Calculated minimum direct gaps for crystals of space group P3m1 that contain sulfur

This file holds minimum direct gaps for 7 crystals of space group P3m1 that contain sulfur. The values come from SCAN calculations run in GPAW. Before these calculations, all structures had been relaxed with r2SCAN+D3(BJ). The mean atomic mass is not a calculated result. It follows from the formula.

```
crystal   minimum direct gap (eV)  mean atomic mass (u)
GaTlS2                      0.664                 84.56
Ga4Se3S                     1.366                 68.48
W3MoSeS7                    1.432                 79.24
WMoSe2S2                    1.450                 83.64
ScInS3                      1.978                 51.19
Ga3InS4                     1.702                 56.53
GaInS2                      1.372                 62.17
```

In most cases, the minimum direct gap is smaller where the mean atomic mass is higher. This is a tendency, not a rule. Compare WMoSe2S2 and Ga4Se3S. WMoSe2S2 has the higher mean atomic mass, 83.64 u against 68.48 u. But its minimum direct gap is larger, 1.450 eV against 1.366 eV. The largest minimum direct gap belongs to ScInS3 (1.978 eV). The smallest minimum direct gap belongs to GaTlS2 (0.664 eV). The mean atomic mass is almost equal for GaTlS2 and WMoSe2S2, at 84.56 u and 83.64 u. The minimum direct gap is not: 0.664 eV for GaTlS2, 1.450 eV for WMoSe2S2. Of the crystals listed, 3 contain indium. On average their minimum direct gap is 1.684 eV. The other crystals average 1.228 eV.